**Computed electron affinity and minimum direct gap for films that contain oxygen**

Using VASP at the PBEsol+D3(BJ) level, the electron affinity and minimum direct gap were worked out for 9 films that contain oxygen, as the table shows. All crystal structures had been relaxed beforehand using PBEsol.

| crystal | crystal structure | film | electron affinity (eV) | minimum direct gap (eV) |
|---|---|---|---|---|
| InCu3O2(0001) | R-3m | 13.0 Å | 4.036 | 0.3 |
| Cu2O(111) | Pn-3m | 9.8 Å | 4.314 | 0.6 |
| Ba2SnPbO6(100) | – | 9 Å, O at the surface | 5.455 | 0.6 |
| Mg3Zn2O5(001) | Immm | 7.5 Å | 3.189 | 0.9 |
| Bi2TeO2(101) | – | 8 Å, Bi at the surface | 3.189 | 1.1 |
| LaBiTeO2(101) | – | 8 Å, La at the surface | 1.204 | 1.4 |
| SnO2(0001) | P3_121 | 12.5 Å | 5.790 | 1.5 |
| SiO2(110) | C222_1 | 13.1 Å | 4.914 | 2.0 |
| Ga2O3(100) | C2/m | 17.9 Å | 4.891 | 2.2 |

At one end of the range was SnO2(0001), with an electron affinity of 5.790 eV. At the other was LaBiTeO2(101), with 1.204 eV. The electron affinities did not follow the minimum direct gaps in any evident way.